The table below lists the minimum direct gaps of 8 crystals that contain lead, as calculated with HSE06 in VASP. The structures on which these results rest had been relaxed with PBE beforehand. The mean atomic mass requires no calculation of the kind described above, since it is fixed by the formula.

\begin{tabular}{lrrr}
\hline
crystal & structure & minimum direct gap (eV) & mean atomic mass (u) \\
\hline
Sc2SnPbO6 & R-3 & 4.565 & 51 \\
SrTi2PbO6 & Pmm2 & 4.244 & 49 \\
ZrHfPb2O6 & Cm & 4.131 & 78 \\
PbBr2 & rutile & 3.553 & 122 \\
Sc2SnPbO6 & R3 & 3.542 & 51 \\
PbBiClO2 & Cmcm & 3.109 & 97 \\
SiPbO4 & F-43m & 2.457 & 50 \\
MgPbS2 & R3m & 2.449 & 74 \\
\hline
\end{tabular}

In this table, the minimum direct gap and the mean atomic mass show no clear relation to each other. Among these crystals, Sc2SnPbO6 (R-3) has the largest minimum direct gap and MgPbS2 the smallest. Whether each of these crystals can be made is not settled by calculations of this kind. Some of them exist only on paper.